Crystals of space group Pmm2 that contain silicon: formation energies

Using GPAW 26.7.0 at the PBEsol level, we obtain the formation energies for 16 crystals of space group Pmm2 that contain silicon. The table below summarizes them. We derive the mean atomic mass from the formula alone, not from the calculations.

```
crystal       formation energy (eV/atom)  mean atomic mass (u)
Si5Ge2Pb5                          0.338                 110.1
Si3GeC2                            0.173                  30.2
ZrSi5Ge6                           0.158                  55.6
Si5GeSn2                           0.087                  56.3
Si5Ge3                             0.015                  44.8
Nb4Al6Ag3Si3                      -0.262                  58.8
NbV2WSi4                          -0.316                  61.4
TaNiSi2                           -0.354                  74.0
TiVSiGe                           -0.420                  49.9
Ti3TaSi3Ge                        -0.509                  60.2
Zr2HfTaSi4                        -0.517                  81.8
ZrNiSi2                           -0.569                  51.5
BaCaAu2Si2                        -0.605                 104.6
LaPt2SiGe                         -1.063                 126.0
SiGe2SnO8                         -1.934                  35.0
Zr2HfSiO8                         -3.041                  43.1
```

Si5Ge2Pb5 shows the highest formation energy in the table (0.338 eV/atom), while Zr2HfSiO8 shows the lowest (-3.041 eV/atom). Knowing the formation energy of a crystal in this table tells little about its mean atomic mass.